# Calculated values of maximum shift of a host atom, defect formation energy and outward shift of the neighbours for point defects in crystals that contain yttrium

The maximum shift of a host atom, defect formation energy and outward shift of the neighbours of 13 point defects in crystals that contain yttrium are listed in the table below. All values were calculated with MACE-MPA-0 in MACE.

\begin{tabular}{lrrrrr}
\hline
crystal & crystal structure & defect & max. shift of a host atom (Å) & defect formation energy (eV) & mean outward shift of neighbours (Å) \\
\hline
SrYPb6 & Fm-3m & Sr-on-Y antisite, cell of 32 atoms & 0.048 & -0.4 & 0.0 \\
Y2O3 & P-3m1 & O vacancy (4-fold site), cell of 29 atoms & 0.182 & 0.0 & 0.1 \\
LaY3O6 & P3m1 & La-on-Y antisite (site 3 of 3), cell of 30 atoms & 0.101 & 0.2 & 0.1 \\
YAlNi & P-62m & Ni-on-Al antisite, cell of 27 atoms & 0.146 & 0.9 & 0.0 \\
RbYS2 & R-3m & Rb vacancy, cell of 27 atoms & 0.099 & 2.2 & 0.0 \\
YAl2N3 & P-3m1 & Y-on-Al antisite, cell of 24 atoms & 0.159 & 0.0 & 0.1 \\
PaYO4 & I4\_1/amd & Pa vacancy, cell of 23 atoms & 0.233 & 20.1 & 0.2 \\
Y2Se2S & P-6m2 & Se-on-S antisite, −1\% biaxial strain in the (0001) plane, cell of 35 atoms & 0.214 & 0.9 & 0.1 \\
LaYP2O8 & I-4m2 & P vacancy (site 1 of 2), cell of 35 atoms & 1.578 & 12.0 & -0.3 \\
LaYO3 & P3m1 & O vacancy (12-fold site), cell of 29 atoms & 0.164 & 5.9 & 0.0 \\
YAuSn & P6\_3mc & Y-on-Au antisite, cell of 36 atoms & 0.246 & 2.3 & 0.0 \\
YSc2In2N5 & R3m & Y-on-Sc antisite (site 2 of 2), cell of 30 atoms & 0.077 & 0.6 & 0.1 \\
Y3Sc2AlN6 & P3m1 & Sc-on-Y antisite (site 2 of 3), cell of 36 atoms & 0.073 & -0.5 & -0.1 \\
\hline
\end{tabular}

The defect formation energy is highest for the Pa vacancy in PaYO4 (20.1 eV) and lowest for the Sc-on-Y antisite in Y3Sc2AlN6 (-0.5 eV). A broad positive relation between maximum shift of a host atom and defect formation energy is seen: the crystals with a larger maximum shift of a host atom mostly show a higher defect formation energy.

One deviation is seen for the O vacancy in Y2O3 compared with the Rb vacancy in RbYS2: the maximum shift of a host atom is larger for the O vacancy in Y2O3 (0.182 Å) than for the Rb vacancy in RbYS2 (0.099 Å), whereas the defect formation energy of the O vacancy in Y2O3 (0.0 eV) is lower than that of the Rb vacancy in RbYS2 (2.2 eV). The 5 crystals that contain oxygen have a mean defect formation energy of 7.6 eV, compared with 0.8 eV for the remaining crystals. Neutral defects are assumed throughout, and atoms added or removed are taken from or given to the pure elements.